Density, formation energy and volume per atom of selected crystals of space group I4/mmm

The density, formation energy and volume per atom of 9 crystals of space group I4/mmm were determined by SevenNet-l3i5 calculations in SevenNet and are presented below. The mean atomic mass requires no calculation and is obtained from the chemical formula.

\begin{tabular}{lrrrr}
\hline
crystal & mean atomic mass (u) & density (g/cm³) & formation energy (eV/atom) & volume per atom (Å³) \\
\hline
Co2Ni3Si10 & 38.3 & 4.86 & -0.4248 & 13.100 \\
ZrAl3 & 43.0 & 4.04 & -0.4885 & 17.689 \\
Na4MgTe2Cl2 & 49.2 & 3.14 & -1.2147 & 25.985 \\
Na4I2O & 51.7 & 3.37 & -1.3438 & 25.499 \\
LuNi2B2C & 54.3 & 8.54 & -0.5509 & 10.563 \\
Mn3Ga & 58.6 & 8.01 & -0.0191 & 12.150 \\
Zr2HfC3 & 66.2 & 8.47 & -0.9107 & 12.974 \\
SrNi2Ge2 & 70.1 & 6.42 & -0.5266 & 18.131 \\
Cd2PbO4 & 70.9 & 7.63 & -0.6259 & 15.416 \\
\hline
\end{tabular}

The highest density in the table, 8.54 g/cm³, belongs to LuNi2B2C, and the lowest, 3.14 g/cm³, to Na4MgTe2Cl2. The density generally runs counter to the volume per atom, being lower in crystals whose volume per atom is larger. This tendency is not without exceptions. Although Zr2HfC3 has the larger volume per atom (12.974 Å³ against 12.150 Å³ for Mn3Ga), its density of 8.47 g/cm³ is higher than that of Mn3Ga, 8.01 g/cm³. That Zr2HfC3 is denser than Mn3Ga while having the larger volume per atom is explained entirely by its heavier atoms. The mean atomic mass is 66.2 u for Zr2HfC3 and 58.6 u for Mn3Ga.